## Computed band gap and electron affinity of selected sheets that contain sodium

The table below lists the band gap and electron affinity of 8 sheets that contain sodium. All values were calculated with r2SCAN in GPAW. All structures were taken from an earlier relaxation with PBEsol.

| crystal | band gap (eV) | electron affinity (eV) |
|---|---|---|
| Na2SnH6O6 | 4.732 | 1.604 |
| NaBiCl4 | 3.211 | 4.553 |
| Na2SnH6S6 | 3.174 | 2.743 |
| Na2SnH6Se6 | 2.358 | 3.279 |
| NaAlI4 | 2.170 | 3.968 |
| NaScI4 | 1.891 | 4.478 |
| NaInI4 | 1.847 | 4.703 |
| NaGaI4 | 1.283 | 4.973 |

- In most cases, a larger band gap goes together with a smaller electron affinity.
- The trend does not hold for NaBiCl4 and Na2SnH6Se6. Although NaBiCl4 has the larger band gap of the two (3.211 eV against 2.358 eV), its electron affinity is larger than that of Na2SnH6Se6 (4.553 eV against 3.279 eV).
- The electron affinity ranges from 1.604 eV for Na2SnH6O6 to 4.973 eV for NaGaI4.
- For the 3 crystals that contain tin, the mean electron affinity comes to 2.542 eV. The other crystals give a mean of 4.535 eV.
- The band gap hardly distinguishes NaBiCl4 (3.211 eV) from Na2SnH6S6 (3.174 eV), but the electron affinity does: 4.553 eV against 2.743 eV.